## Calculated values of ionisation energy, electron affinity and band gap across single layers that contain selenium

We compute the ionisation energy, electron affinity and band gap of 6 single layers that contain selenium with RPBE, using GPAW, and collect the results in the table below. The geometries stem from an earlier relaxation at the PBE level.

```
crystal        ionisation energy (eV)  electron affinity (eV)  band gap (eV)
Al7GaTe2Se2S4                   5.121                   3.504          1.617
Sb2Se3                          5.125                   4.314          0.810
Bi2Se3                          5.561                   4.374          1.187
As2Se3                          5.104                   4.389          0.715
ZrSeS                           5.917                   5.067          0.850
Zr2TeSeS2                       5.536                   5.272          0.264
```

The largest band gap belongs to Al7GaTe2Se2S4 (1.617 eV) and the smallest band gap to Zr2TeSeS2 (0.264 eV). The band gap and the electron affinity run in opposite directions: where the band gap is larger, the electron affinity is usually smaller. One exception is Bi2Se3: its band gap is larger than that of Sb2Se3 (1.187 eV against 0.810 eV), yet its electron affinity is larger (4.374 eV against 4.314 eV).